The following values of band gaps were calculated for 8 crystals of space group Cm with PBE, using CP2K. The calculations used structures previously relaxed with r2SCAN. The mean atomic mass in the table is taken from the chemical formula, not from the calculations.

```
crystal      mean atomic mass (u)  band gap (eV)
ZnCdTe2                    108.25          0.830
Al2Ga2InAs5                 68.28          0.750
Ta3Si4Ge2C5                 61.46          0.000
WSiC2                       58.99          0.000
HfTi3VN5                    44.31          0.000
Nb2O5                       37.97          2.522
HfTi2VO8                    37.76          0.440
Si5SnC6                     27.60          2.113
```

Nb2O5 and HfTi2VO8 match closely in mean atomic mass (37.97 u, 37.76 u) but not in band gap (2.522 eV, 0.440 eV). Within this set, the band gap does not follow the mean atomic mass in any clear way.